This entry collects Fermi velocity and density of states near the Fermi level of 10 crystals of two elements, each obtained with BLYP in SIESTA. The crystal structures were relaxed beforehand with PBEsol.

| crystal | mean Fermi velocity (×10⁵ m/s) | DOS within 0.2 eV of the Fermi level (states/eV per atom) |
|---|---|---|
| Ag3Au (R-3m) | 13.9 | 0.2 |
| HfN (rock salt) | 11.1 | 0.3 |
| CuPt (R-3m) | 8.0 | 0.4 |
| W2Mo (I4/mmm) | 7.5 | 0.5 |
| AlNi (CsCl type) | 7.3 | 0.4 |
| AgW3 (Cu3Au type) | 6.6 | 0.6 |
| AlW2 (Fmmm) | 5.7 | 0.5 |
| RuMo (WC type) | 5.3 | 0.9 |
| FeNi (R-3m) | 3.7 | 0.8 |
| Co3Rh (Cu3Au type) | 3.1 | 1.4 |

Crystals with a higher Fermi velocity mostly have a lower density of states near the Fermi level, though not without exception. Compare W2Mo with AlNi: the Fermi velocity is 7.5 ×10⁵ m/s against 7.3 ×10⁵ m/s, while the density of states near the Fermi level is 0.5 states/eV per atom against 0.4 states/eV per atom, so the density of states near the Fermi level of W2Mo is higher despite its higher Fermi velocity. Among these crystals, the highest Fermi velocity belongs to Ag3Au and the lowest Fermi velocity to Co3Rh.